The table lists 8 point defects in crystals that contain sodium with their defect formation energy and gap between filled and empty levels. We calculate all values with PBEsol in VASP 6.6.1.

```
crystal	crystal structure	defect	defect formation energy (eV)	gap between filled and empty levels (eV)
Na2ZnBr4	Pnma	Br vacancy (site 1 of 3), cell of 27 atoms	3.449	0.449
NaI	rock salt	I interstitial, cell of 33 atoms	4.542	0.361
NaSbTeSe	R3m	Sb-on-Na antisite, cell of 28 atoms	2.258	0.000
NaLiNb2O6	R3	Li vacancy, cell of 39 atoms	4.963	0.000
Na3SbSe4	I-43m	Se vacancy, cell of 31 atoms	0.439	0.834
NaLiY2Se4	C2/m	Y interstitial, cell of 33 atoms	-0.654	0.000
Na4LiF5	R-3m	Li-on-Na antisite (site 2 of 2), cell of 30 atoms	-0.324	6.293
Na2Cd3S4	P-43m	Na vacancy (site 1 of 2), cell of 35 atoms	2.220	0.000
```

We find no clear link between the gap between filled and empty levels and the defect formation energy in these crystals.